For 8 films with (010) faces, we calculated the density of states near the Fermi level and mean nearest-neighbour distance with PBE in Quantum ESPRESSO 7.5, and the results are collected below.

```
crystal,crystal structure,film,DOS within 0.2 eV of the Fermi level (states/eV per atom),mean nearest-neighbour distance (Å)
ZrTi3N4(010),C2/m,7.7 Å,0.54,2.036
HfTiSi2(010),Pmc2_1,5.1 Å,1.12,2.517
Zr2HfMoC4(010),Cm,4.9 Å,0.45,2.133
NbW2(010),Fmmm,4.5 Å,1.09,2.638
FeCo(010),P2_1/m,12.0 Å,0.91,2.407
BaLaBi(010),Imm2,10.4 Å,1.21,3.453
Cr2SbAs(010),–,"7 Å, Sb at the surface",0.68,2.518
VMoGe4(010),P2_1/m,3.4 Å,1.26,2.532
```

The mean nearest-neighbour distance is largest for BaLaBi(010) and smallest for ZrTi3N4(010), at 3.453 Å and 2.036 Å respectively. There is a general tendency here: where the mean nearest-neighbour distance is larger, the density of states near the Fermi level is usually higher as well. This does not hold for Zr2HfMoC4(010) and ZrTi3N4(010). The mean nearest-neighbour distance of Zr2HfMoC4(010) is larger (2.133 Å against 2.036 Å), but its density of states near the Fermi level of 0.45 states/eV per atom is lower than the 0.54 states/eV per atom of ZrTi3N4(010). The mean nearest-neighbour distance of Cr2SbAs(010) and of VMoGe4(010) is nearly identical, at 2.518 Å and 2.532 Å, yet the density of states near the Fermi level is 0.68 states/eV per atom for Cr2SbAs(010) and 1.26 states/eV per atom for VMoGe4(010).